Below, the bulk modulus, lattice parameter a and transverse speed of sound of 7 crystals with the half-Heusler structure are shown. These values were obtained from PBEsol calculations in VASP. The mean atomic mass is not a result of the calculations. It follows from the formula.

```
crystal,bulk modulus (GPa),a (Å),transverse speed of sound (km/s),mean atomic mass (u)
LiInSn,39,6.68,2.07,80.16
LiInGe,48,6.29,2.65,64.80
LiInSi,55,6.20,3.19,49.95
LiInC,101,5.35,3.72,44.59
MgPtSb,103,6.27,2.03,113.72
ZrPtSn,149,6.34,2.55,135.00
ZrNF,215,5.15,3.46,41.41
```

- The transverse speed of sound ranges from 2.03 km/s for MgPtSb to 3.72 km/s for LiInC.
- When the crystals are compared, a higher transverse speed of sound is usually matched by a lower mean atomic mass.
- Against this tendency, the mean atomic mass of LiInC (44.59 u) is higher than that of ZrNF (41.41 u), although LiInC has a higher transverse speed of sound (3.72 km/s against 3.46 km/s).